For 10 crystals that contain nickel, this entry gives mean nearest-neighbour distance, density and density of states near the Fermi level as obtained from rev-vdW-DF2 calculations in VASP 6.6.1. The mean atomic mass is not a calculated result. It follows from the chemical formula.

```
crystal           mean nearest-neighbour distance (Å)  mean atomic mass (u)  density (g/cm³)  DOS within 0.2 eV of the Fermi level (states/eV per atom)
MnNi2 (I4/mmm)                                 2.4409                 57.44              9.1                                                       1.57
NiSe (P4/nmm)                                  2.3632                 68.83              6.6                                                       1.14
CrNi2Se4 (P-42m)                               2.2815                 69.32              5.4                                                       1.09
NiSiBr6 (P4/mmm)                               2.4636                 70.78              3.8                                                       0.94
TlNi2S2 (I4/mmm)                               2.4536                 77.18              7.1                                                       0.94
NiPb3Te4 (R3m)                                 2.9058                148.84              7.9                                                       0.70
Ni2Bi2Se3S3 (R3)                               2.4305                 86.84              6.5                                                       0.65
NiSn3Te4 (R3m)                                 2.8346                115.65              6.7                                                       0.56
MnNi2SnS6 (Cm)                                 2.2113                 48.34              4.7                                                       0.55
Ni3S2 (R32)                                    2.2403                 48.04              6.0                                                       0.41
```

The mean atomic mass and the mean nearest-neighbour distance mostly rise together in this table. CrNi2Se4 runs against this tendency: its mean atomic mass of 69.32 u is higher than that of MnNi2 (57.44 u), yet its mean nearest-neighbour distance, 2.2815 Å, is smaller than the 2.4409 Å of MnNi2. NiPb3Te4 shows the largest mean nearest-neighbour distance in the table (2.9058 Å), while MnNi2SnS6 shows the smallest (2.2113 Å).